Listed are 7 crystals of two elements together with their degree of spin polarisation near the Fermi level, density of states near the Fermi level and net spin moment per atom. The values were calculated in FLEUR with PBE.

```
crystal,structure,degree of spin polarisation (%),DOS within 0.2 eV of the Fermi level (states/eV per atom),net moment per atom (μB)
CoCu3,R-3m,49.1,0.65,0.4
FePd,P4/mmm,61.0,0.68,1.7
Fe3Si,Cu3Au type,61.3,0.74,1.6
CoAg,WC type,69.9,0.99,0.9
MnFe7,Cmmm,47.2,1.01,2.0
Co3Rh,Cmmm,50.0,1.30,1.4
NiPt,C2/m,61.0,1.46,0.6
```

The density of states near the Fermi level ranges from 0.65 states/eV per atom for CoCu3 to 1.46 states/eV per atom for NiPt. No consistent relation between the density of states near the Fermi level and the net spin moment per atom can be seen in these data. The 3 crystals that contain iron have a mean density of states near the Fermi level of 0.81 states/eV per atom, against 1.10 states/eV per atom for the remaining entries.